**Crystals that contain oxygen: calculated volume per atom, band gap and density**

For 8 crystals that contain oxygen, the volume per atom, band gap and density were calculated in GPAW at the PBE level and are listed below. Mean atomic masses were derived from the formulas, not obtained from the calculations.

| crystal | volume per atom (Å³) | band gap (eV) | density (g/cm³) | mean atomic mass (u) |
|---|---|---|---|---|
| NaIO4 (F-43m) | 23.81 | 1.94 | 2.49 | 35.65 |
| SrBi2O6 (P-31m) | 16.60 | 1.25 | 6.69 | 66.84 |
| Ba2SrZrTi2O9 (Cmmm) | 13.50 | 2.07 | 5.68 | 46.22 |
| TaVO5 (Cm) | 13.37 | 1.64 | 5.53 | 44.56 |
| MoPbO3 (cubic perovskite) | 12.97 | 0.00 | 8.99 | 70.23 |
| MoSnO4 (Cmmm) | 12.13 | 0.00 | 6.36 | 46.44 |
| CoPtO2 (R-3m) | 10.57 | 0.00 | 11.23 | 71.50 |
| Zr2TiO6 (Immm) | 10.54 | 1.75 | 5.71 | 36.26 |

Crystals with a larger band gap mostly have a lower density, though not in every case. Compare SrBi2O6 with MoSnO4. The band gap of SrBi2O6 is larger (1.25 eV against 0.00 eV), yet its density (6.69 g/cm³) is higher than that of MoSnO4 (6.36 g/cm³).